### Films that contain selenium: minimum direct gap, electron affinity and ionisation energy

The table lists the minimum direct gap, electron affinity and ionisation energy of 18 films that contain selenium, calculated with PBE0@PBE in GPAW. All structures were first relaxed using PBEsol.

```
crystal          crystal structure    film  minimum direct gap (eV)  electron affinity (eV)  ionisation energy (eV)
SnPbSeS(11-20)                 R3m   8.4 Å                      2.2                     3.0                     5.1
ZnCdSeS(11-20)                P3m1   8.1 Å                      3.7                     3.4                     7.1
ZnSe(11-20)               wurtzite   7.9 Å                      3.9                     3.0                     6.9
TlBiTeSe(11-20)                R3m   4.4 Å                      2.5                     3.0                     5.4
TeSe5(100)                      C2  21.0 Å                      1.6                     4.6                     6.1
Ga2Se3(010)                     Cc  17.5 Å                      2.9                     3.4                     6.3
BaSeS3(001)                 P2_1/m  13.6 Å                      2.7                     3.2                     5.9
Pb3SeS2(110)                I4/mmm   6.0 Å                      2.6                     2.4                     5.0
In2Se3(110)                   Imm2   3.9 Å                      3.4                     3.4                     6.7
Bi2SeO2(101)                I4/mmm  11.1 Å                      2.8                     2.7                     5.5
MgZnSe2(11-20)                 R3m   8.2 Å                      4.0                     3.1                     7.0
MgCdSe2(110)                 I-42d   6.4 Å                      3.7                     3.2                     6.9
Mg6Te5Se(10-10)              P-3m1   3.6 Å                      1.9                     3.4                     5.3
GaAgSe2(110)                 I-42d   6.3 Å                      2.9                     3.9                     6.8
Cd2SeS(11-20)                 P3m1   8.4 Å                      3.3                     3.7                     7.0
BeCdSeS(11-20)                 R3m   3.9 Å                      4.5                     2.8                     7.3
CsBSe3(001)                 P2_1/c   5.9 Å                      3.4                     2.2                     5.6
ZnHgSeS(11-20)                 R3m   8.1 Å                      2.8                     3.9                     6.7
```

Crystals with a higher ionisation energy mostly have a larger minimum direct gap as well. ZnHgSeS(11-20) and CsBSe3(001) go against this: ZnHgSeS(11-20) has the higher ionisation energy (6.7 eV against 5.6 eV), yet its minimum direct gap is smaller (2.8 eV against 3.4 eV). Of all the entries, BeCdSeS(11-20) has the highest ionisation energy, at 7.3 eV. The lowest is that of Pb3SeS2(110), at 5.0 eV.